Here we look at 10 films with (111) faces. For each one, the table gives the surface energy, density of states near the Fermi level and mean nearest-neighbour distance, calculated with PBE using Quantum ESPRESSO.

| crystal | crystal structure | film | surface energy (J/m²) | DOS within 0.2 eV of the Fermi level (states/eV per atom) | mean nearest-neighbour distance (Å) |
|---|---|---|---|---|---|
| Co(111) | fcc | 8.1 Å | 2.06 | 0.814 | 2.4296 |
| Ni3Pd(111) | Cu3Au type | 6.3 Å | 1.72 | 1.973 | 2.5174 |
| Cu3Pd(111) | Cu3Au type | 4.3 Å | 1.37 | 0.445 | 2.5803 |
| Ru(111) | fcc | 8.8 Å | 2.47 | 1.713 | 2.6136 |
| HfRh3(111) | Cu3Au type | 9.1 Å | 2.11 | 1.034 | 2.7058 |
| ZrIr3(111) | Cu3Au type | 13.8 Å | 2.37 | 0.962 | 2.7668 |
| LiCd(111) | Fd-3m | 7.8 Å | 0.64 | 0.372 | 2.7778 |
| In2Pt(111) | antifluorite | 7.5 Å | 0.70 | 0.585 | 2.7933 |
| In2Au(111) | antifluorite | 3.9 Å | 0.46 | 0.497 | 2.8373 |
| Al(111) | fcc | 14.0 Å | 0.82 | 0.470 | 2.8532 |

The highest surface energy belongs to Ru(111) (2.47 J/m²), and the lowest to In2Au(111) (0.46 J/m²). There is a tendency here: a higher surface energy usually goes along with a higher density of states near the Fermi level. ZrIr3(111) and Ni3Pd(111) go against this. With 2.37 J/m², ZrIr3(111) has the higher surface energy (for Ni3Pd(111) it is 1.72 J/m²), but the density of states near the Fermi level of ZrIr3(111), 0.962 states/eV per atom, is lower than that of Ni3Pd(111), 1.973 states/eV per atom.